**Calculated change in volume per atom and distance to the site's neighbours for point defects in crystals that contain magnesium**

This table reports the change in volume per atom and distance to the site's neighbours of 12 point defects in crystals that contain magnesium, calculated with PBEsol using VASP.

| crystal | crystal structure | defect | change in volume (%) | mean distance to neighbours (Å) |
|---|---|---|---|---|
| MgSiN2 | P3m1 | Al-doped, cell of 36 atoms | 0.46 | 1.786 |
| Mg4Zn3O7 | R-3m | 11.1% Au | 2.34 | 2.340 |
| MgCdS2 | P3m1 | Ag-doped, cell of 36 atoms | −0.60 | 2.477 |
| Mg8SeS7 | P3m1 | 4.76% P | 0.52 | 2.536 |
| Li2Mg3As2Se | P4/mmm | P-doped, cell of 32 atoms | 0.03 | 2.553 |
| MgS | P6_3mc | As-doped, cell of 48 atoms | 0.83 | 2.587 |
| Mg3TeSeS | P3m1 | Cd-doped, cell of 24 atoms | 0.63 | 2.617 |
| MgZnCd2Se4 | R3m | 25% As | −0.66 | 2.652 |
| MgZnCdS3 | P3m1 | Se-doped, cell of 24 atoms | 1.28 | 2.671 |
| MgCu | CsCl type | Au-doped, cell of 32 atoms | −0.92 | 2.673 |
| MgSc2Ga2 | P4/mbm | 12.5% Cd | 1.95 | 2.884 |
| MgAl | P2/m | 16.7% Li | −3.24 | 3.058 |

Here the change in volume per atom and the distance to the site's neighbours appear to be largely unrelated. Across the table, the change in volume per atom ranges from −3.24 % for MgAl with 16.7% Li to 2.34 % for Mg4Zn3O7 with 11.1% Au.